Calculated effective electron mass and minimum direct gap for crystals that contain tin

Calculated with PBE in GPAW 26.7.0, the effective electron mass and minimum direct gap of 7 crystals that contain tin are collected in the table below. Relaxation of the structures had been done with rev-vdW-DF2 in advance. Unlike the other columns, the mean atomic mass comes directly from the formula.

| crystal | electron mass (mₑ) | minimum direct gap (eV) | mean atomic mass (u) |
|---|---|---|---|
| Ge3SnCl8 (P-6m2) | 1.8 | 2.3 | 51.68 |
| Ge3SnBr8 (P-6m2) | 1.3 | 2.2 | 81.32 |
| SnO (Pmn2_1) | 0.3 | 2.0 | 67.35 |
| Sn2SbS2Cl3 (Cmc2_1) | 0.4 | 1.0 | 66.21 |
| Sn2SbS2Br3 (Cmc2_1) | 0.3 | 0.9 | 82.88 |
| PtSn2Se5S (Cm) | 0.5 | 0.9 | 95.49 |
| Ge2Sn2Se3S (Pm) | 0.2 | 0.9 | 81.46 |

- For Ge3SnBr8, mean atomic mass is 81.32 u and minimum direct gap is 2.2 eV. For Ge2Sn2Se3S, mean atomic mass is nearly the same at 81.46 u, while minimum direct gap is clearly different at 0.9 eV.
- Where the mean atomic mass is higher, the minimum direct gap tends to be smaller.
- Not every pair follows this. For Ge3SnBr8, the mean atomic mass is higher than for Sn2SbS2Cl3 (81.32 u against 66.21 u), but the minimum direct gap is larger (2.2 eV against 1.0 eV).
- A mean minimum direct gap of 0.9 eV is found for the 4 crystals that contain sulfur, against 2.2 eV for the others.